MACE was used with MACE-MPA-0 to calculate transverse speed of sound, bulk modulus and volume per atom. The calculations cover 7 crystals of space group P2/c. The table below gives the results. The chemical formula alone gives the mean atomic mass. It is listed for reference, not as a calculated result.

```
crystal,transverse speed of sound (km/s),bulk modulus (GPa),volume per atom (Å³),mean atomic mass (u)
ScNbO4,3.643,156,12.1,33.6
Hf2SiGeO8,3.561,208,11.4,48.8
YNbO4,3.340,143,12.7,41.0
LaNbO4,2.932,127,14.1,49.3
LaTaO4,2.764,134,14.1,64.0
ZrGeO4,2.512,158,12.8,38.0
SnPbP2,1.274,38,26.8,97.0
```

For Hf2SiGeO8, the bulk modulus is 208 GPa. No other crystal in the table reaches this value. At the other end, SnPbP2 has the lowest bulk modulus, 38 GPa. As a rule, the volume per atom is smaller in crystals whose bulk modulus is higher.

Compare ZrGeO4 with ScNbO4. The bulk modulus is 158 GPa for ZrGeO4 and 156 GPa for ScNbO4, so it is higher for ZrGeO4. The volume per atom is 12.8 Å³ for ZrGeO4 and 12.1 Å³ for ScNbO4, which is larger for ZrGeO4. The series ScNbO4 156 GPa, YNbO4 143 GPa, LaNbO4 127 GPa replaces one element by the next one down its group. Each step lowers the bulk modulus.